### Electron affinity, band gap and ionisation energy for a set of films with (100) faces

Listed here are the electron affinity, band gap and ionisation energy of 9 films with (100) faces. All values were obtained from PW91 calculations run in SIESTA. All structures were relaxed with PBE before these calculations were carried out.

| crystal | crystal structure | film | electron affinity (eV) | band gap (eV) | ionisation energy (eV) |
|---|---|---|---|---|---|
| BaLi2Si(100) | Pmmn | 4.7 Å | 1.3 | 0.44 | 1.723 |
| CaMg2Sn2S5(100) | I4/mmm | 8.0 Å | 3.1 | 1.44 | 4.554 |
| SiGe2(100) | Pmn2_1 | 6.0 Å, H-capped | 3.1 | 1.60 | 4.745 |
| Si2PbC3(100) | Imm2 | 6.5 Å | 4.7 | 0.26 | 4.942 |
| GaTlTeSe(100) | P4/mbm | 8.5 Å | 4.7 | 0.81 | 5.466 |
| Ga2InN3(100) | Cmc2_1 | 5.0 Å | 4.7 | 1.12 | 5.871 |
| HfO2(100) | Pca2_1 | 7.9 Å | 2.9 | 4.02 | 6.914 |
| Ga2O3(100) | C2/m | 18.2 Å | 5.2 | 1.88 | 7.068 |
| KAlF4(100) | I-4m2 | 7.3 Å | 2.6 | 6.45 | 9.023 |

On the whole, band gap increases along with ionisation energy: where the ionisation energy is higher, the band gap is usually larger too. A counterexample is given by Si2PbC3(100) and CaMg2Sn2S5(100). Although Si2PbC3(100) has the higher ionisation energy (4.942 eV against 4.554 eV), a smaller band gap is obtained for it (0.26 eV against 1.44 eV).